Each of the 8 crystals of space group Pmn2_1 in the table was calculated with PET-OMAD-S in UPET 0.3.1, and the columns give the volume per atom, Young's modulus, density and transverse speed of sound that came out.

| crystal | volume per atom (Å³) | Young's modulus (GPa) | density (g/cm³) | transverse speed of sound (km/s) |
|---|---|---|---|---|
| MgCdW2O6 | 10.78 | 224 | 9.25 | 3.029 |
| GaAlN2 | 10.93 | 270 | 4.74 | 4.746 |
| VWC | 11.46 | 361 | 11.92 | 3.436 |
| Li3BiO4 | 11.93 | 72 | 5.11 | 2.335 |
| Al2PN | 14.57 | 141 | 2.82 | 4.386 |
| ZnCu2PbS4 | 20.14 | 60 | 5.44 | 2.023 |
| SiGe7 | 22.35 | 108 | 4.98 | 2.951 |
| GaAgHg2S4 | 23.06 | 49 | 6.36 | 1.679 |

VWC has the highest Young's modulus in the table, at 361 GPa, and GaAgHg2S4 has the lowest Young's modulus, at 49 GPa. A higher transverse speed of sound is usually found in the crystals with a higher Young's modulus, although not in every case. An example that breaks the trend is MgCdW2O6, which has a higher Young's modulus than Al2PN (224 GPa and 141 GPa) but a transverse speed of sound that is lower (3.029 km/s and 4.386 km/s).